Fermi velocity, density of states near the Fermi level and maximum zone-centre phonon frequency without LO shift of crystals that contain gallium

Below are 10 crystals that contain gallium. The Fermi velocity, density of states near the Fermi level and maximum zone-centre phonon frequency without LO shift shown for them are PBEsol results from VASP 6.6.1.

```
crystal,mean Fermi velocity (×10⁵ m/s),DOS within 0.2 eV of the Fermi level (states/eV per atom),"max. phonon at Γ, no LO shift (cm⁻¹)"
AlGaCo2 (Heusler),2.785,0.590,342.98
NbGa3 (I4/mmm),3.508,0.158,251.10
YGaSbP (Pmm2),3.940,0.359,299.48
Hf2GaC (R-3m),6.134,0.270,610.52
GaInP2 (R-3m),7.074,0.534,256.87
GaBSbP (Pmm2),8.045,0.304,705.91
GaCuAg (P3m1),9.842,0.302,207.48
GaInPt (half-Heusler),10.728,0.386,162.04
LiGaInPt (F-43m),10.839,0.230,320.74
GaIn2 (CdI2 type),13.267,0.385,118.14
```

In the table, AlGaCo2 has the highest density of states near the Fermi level. That value is 0.590 states/eV per atom. At the other end sits NbGa3, with 0.158 states/eV per atom. The density of states near the Fermi level and the maximum zone-centre phonon frequency without LO shift do not track each other here. Knowing one tells you little about the other. GaBSbP and GaCuAg almost match in density of states near the Fermi level: 0.304 states/eV per atom against 0.302 states/eV per atom. In maximum zone-centre phonon frequency without LO shift they differ clearly: 705.91 cm⁻¹ against 207.48 cm⁻¹.